Listed here are 7 films that contain aluminium with their band gap, surface energy and work function, each obtained from a PBEsol calculation in VASP.

| crystal | crystal structure | film | band gap (eV) | surface energy (J/m²) | work function (eV) |
|---|---|---|---|---|---|
| AlAg(11-20) | WC type | 4.4 Å | 0.0 | 1.2 | 4.470 |
| NbAlCo2(110) | P4/mmm | 5.9 Å | 0.0 | 2.5 | 4.383 |
| Al3Ag(010) | R-3m | 5.8 Å | 0.0 | 1.1 | 4.219 |
| MnAl2Si(10-10) | P6_3/mmc | 10.3 Å | 0.0 | 2.3 | 4.516 |
| Sc3AlN4(11-20) | R-3m | 4.7 Å | 0.0 | 3.1 | 3.435 |
| LuAl3(10-10) | P6_3/mmc | 10.5 Å | 0.0 | 1.3 | 3.573 |
| TiAl2(111) | fluorite | 17.8 Å | 0.0 | 1.4 | 4.519 |

At 3.1 J/m², the surface energy of Sc3AlN4(11-20) is the highest in the set, while Al3Ag(010) comes lowest with 1.1 J/m². As far as this table goes, knowing the surface energy says little about the work function.